The table below lists the elastic constant C11 and lattice parameter a of 9 crystals with the Heusler structure, all calculated with PBEsol in Quantum ESPRESSO 7.5.

```
crystal,C11 (GPa),a (Å)
TiTaMo2,310,6.3220
LiNi2Sn,132,5.9168
MgInAg2,93,6.6356
CuPd2Sn,166,6.2302
ZrInAu2,157,6.7116
HfInAu2,162,6.6842
LiIn2Rh,130,6.4182
TiInAu2,148,6.5543
ScGaCu2,156,6.0873
```

The highest elastic constant C11 belongs to TiTaMo2, at 310 GPa. At the other end sits MgInAg2, whose elastic constant C11 of 93 GPa is the lowest in the table. In this set of crystals, the elastic constant C11 does not tell us much about the lattice parameter a. The two show no clear connection. Of the crystals listed, 5 contain indium. Their mean elastic constant C11 is 138 GPa, while the others have a mean of 191 GPa.